Point defects in crystals that contain silicon and their calculated maximum atomic spin moment and gap between filled and empty levels

For 10 point defects in crystals that contain silicon, the maximum atomic spin moment and gap between filled and empty levels given below were obtained from HSE06@PBE calculations performed in GPAW 26.7.0. Before these calculations, all structures were relaxed with r2SCAN.

| crystal | crystal structure | defect | max. spin moment of an atom (μB) | gap between filled and empty levels (eV) |
|---|---|---|---|---|
| HfSi5N8 | I-4 | N vacancy (next to 2 Si), cell of 27 atoms | 0.1 | 0.9 |
| Ge2SiN4 | I-42d | Si vacancy, cell of 27 atoms | 0.3 | 1.3 |
| Zn4Si3GeN8 | P1 | C-doped, cell of 32 atoms | 0.2 | 1.6 |
| Si2GeN4 | Pm | 6.25% C | 0.2 | 1.8 |
| Si5GeN8 | Pm | C-doped, cell of 28 atoms | 0.2 | 1.9 |
| Si5Ge7N16 | P1 | N interstitial, cell of 29 atoms | 0.2 | 2.1 |
| Si3GeO8 | C2 | Si vacancy (site 2 of 2), cell of 23 atoms | 0.6 | 2.1 |
| BeSiN2 | I-42d | N interstitial, cell of 33 atoms | 0.3 | 2.5 |
| SiGeO4 | C222_1 | Si vacancy, cell of 23 atoms | 0.6 | 2.8 |
| SiO2 | I-42d | N-doped, cell of 24 atoms | 0.3 | 2.8 |

Across the table, maximum atomic spin moment and gap between filled and empty levels tend to increase together: crystals with a larger maximum atomic spin moment mostly have a larger gap between filled and empty levels. The tendency does not hold for the Si vacancy in Ge2SiN4 relative to the N interstitial in Si5Ge7N16: with 0.3 μB against 0.2 μB, the Si vacancy in Ge2SiN4 has the larger maximum atomic spin moment, but its gap between filled and empty levels of 1.3 eV is smaller than that of the N interstitial in Si5Ge7N16, 2.1 eV. For the 3 crystals that contain oxygen, the gap between filled and empty levels averages 2.6 eV. The other crystals average 1.7 eV.